**Mean nearest-neighbour distance and density in crystals that contain rhodium**

We use SevenNet to calculate, with SevenNet-l3i5+D3(BJ), the mean nearest-neighbour distance and density of 7 crystals that contain rhodium. The table collects the results.

| crystal | mean nearest-neighbour distance (Å) | density (g/cm³) |
|---|---|---|
| TaRhO4 (I4_1md) | 1.9783 | 8.429 |
| NbRhSi (half-Heusler) | 2.5292 | 7.463 |
| NbRhGe (half-Heusler) | 2.5712 | 8.517 |
| NbRhSn (half-Heusler) | 2.6679 | 8.932 |
| NbRhPb (half-Heusler) | 2.7006 | 11.035 |
| HfRhSb (half-Heusler) | 2.7064 | 10.968 |
| HfRhBi (half-Heusler) | 2.7563 | 12.628 |

The density ranges from 7.463 g/cm³ for NbRhSi to 12.628 g/cm³ for HfRhBi. The mean nearest-neighbour distance and the density mostly go up together in this table. Compare NbRhSi and TaRhO4. The mean nearest-neighbour distance of NbRhSi is larger, 2.5292 Å against 1.9783 Å, but its density is lower: 7.463 g/cm³ against 8.429 g/cm³.